# Table of volume per atom, net spin moment per atom and formation energy for crystals of three elements

Listed below are 12 crystals of three elements. For each, the volume per atom, net spin moment per atom and formation energy were obtained by calculation with PBEsol in VASP 6.6.1.

<table>
<tr><th>crystal</th><th>structure</th><th>volume per atom (Å³)</th><th>net moment per atom (μB)</th><th>formation energy (eV/atom)</th></tr>
<tr><td>Cr4CN3</td><td>Cmmm</td><td>8.299</td><td>0.78</td><td>-0.36</td></tr>
<tr><td>Li2VF6</td><td>P4_2/mnm</td><td>10.417</td><td>0.11</td><td>-2.94</td></tr>
<tr><td>MnCN2</td><td>P-6m2</td><td>10.970</td><td>0.00</td><td>-0.02</td></tr>
<tr><td>CrCoSi</td><td>P6_3/mmc</td><td>11.061</td><td>0.60</td><td>-0.36</td></tr>
<tr><td>VSn3O8</td><td>P2</td><td>11.400</td><td>0.08</td><td>-1.89</td></tr>
<tr><td>VNiPt</td><td>P4/nmm</td><td>14.458</td><td>0.25</td><td>0.16</td></tr>
<tr><td>Fe2AsCl</td><td>P-6m2</td><td>15.393</td><td>0.92</td><td>0.04</td></tr>
<tr><td>CoAu2Sn</td><td>Heusler</td><td>16.651</td><td>0.35</td><td>0.21</td></tr>
<tr><td>ZnCrTe2</td><td>R-3m</td><td>22.337</td><td>0.84</td><td>-0.03</td></tr>
<tr><td>ErZnPb</td><td>half-Heusler</td><td>24.499</td><td>0.77</td><td>-0.36</td></tr>
<tr><td>MnZnTe2</td><td>P-6m2</td><td>28.013</td><td>1.22</td><td>0.01</td></tr>
<tr><td>MgMn3Te4</td><td>P-43m</td><td>31.329</td><td>1.88</td><td>-0.11</td></tr>
</table>

Of all crystals listed, MgMn3Te4 has the largest volume per atom (31.329 Å³) and Cr4CN3 the smallest (8.299 Å³). A larger net spin moment per atom goes, as a rule, with a larger volume per atom. An exception is Cr4CN3 compared with VSn3O8. Although Cr4CN3 has the larger net spin moment per atom, 0.78 μB against 0.08 μB, its volume per atom of 8.299 Å³ is smaller than the 11.400 Å³ of VSn3O8. A further exception is Fe2AsCl, whose net spin moment per atom of 0.92 μB is larger than the 0.77 μB of ErZnPb, while its volume per atom of 15.393 Å³ is smaller than that of ErZnPb (24.499 Å³). The 3 crystals that contain tellurium have a mean volume per atom of 27.226 Å³. For the remaining crystals the mean is 13.683 Å³.